# Computed gap between filled and empty levels and maximum atomic spin moment of selected point defects in crystals that contain nitrogen

The table below gives the gap between filled and empty levels and maximum atomic spin moment of 18 point defects in crystals that contain nitrogen. All values were calculated with PBEsol in CP2K. Structural relaxation was done beforehand, with r2SCAN.

```
crystal	crystal structure	defect	gap between filled and empty levels (eV)	max. spin moment of an atom (μB)
Si5GeN8	Cc	Si vacancy (site 3 of 5), cell of 27 atoms	0.00	0.000
CuBC4N4	P-43m	Cd-doped, cell of 40 atoms	0.00	0.093
Sn3N4	Fd-3m	Ga-doped, cell of 28 atoms	0.00	0.139
Mg3WN4	Pmn2_1	Ta-doped, cell of 32 atoms	0.00	0.214
ScN	zinc blende	Pb-doped, cell of 32 atoms	0.11	0.215
Si3N4	I-43d	Bi-doped, cell of 28 atoms	0.00	0.233
LiGe2N3	Cmc2_1	Sb-doped, cell of 36 atoms	0.00	0.334
Si3GeSn2N8	Pm	Sb-doped, cell of 28 atoms	0.00	0.406
Al4PN3	Pm	Si-doped, cell of 32 atoms	0.14	0.438
AlGaB2N4	Amm2	N vacancy (next to 2 Al and 2 B), cell of 31 atoms	0.32	0.448
ScAl2N3	P6_3mc	Sc interstitial, cell of 49 atoms	0.02	0.509
CuCSN	P6_3mc	O-doped, cell of 32 atoms	0.00	0.552
Si3Ge3N8	Cc	Ge vacancy (site 1 of 3), cell of 27 atoms	0.03	0.974
LiH2N	I-4	25% C	1.19	0.981
LiSi2N3	Cmc2_1	Si vacancy, cell of 35 atoms	0.20	1.491
AlN	zinc blende	Ni-doped, cell of 54 atoms	0.74	1.676
Hf3N4	I-43d	Cr-doped, cell of 28 atoms	0.07	2.231
Mg2AlIN2	I-4m2	Co-doped, cell of 30 atoms	0.67	2.461
```

There is a tendency for the gap between filled and empty levels to be larger when the maximum atomic spin moment is larger. One exception is O-doped CuCSN. Its maximum atomic spin moment is larger than that of Pb-doped ScN (0.552 μB against 0.215 μB), and still its gap between filled and empty levels, at 0.00 eV, is smaller than that of Pb-doped ScN, at 0.11 eV. With a maximum atomic spin moment of 0.974 μB for the Ge vacancy in Si3Ge3N8 and 0.981 μB for LiH2N with 25% C, the two are almost equal in maximum atomic spin moment. Their gap between filled and empty levels, however, differs clearly: 0.03 eV against 1.19 eV. The 3 crystals that contain lithium have a mean gap between filled and empty levels of 0.46 eV. For the others, the mean is 0.14 eV.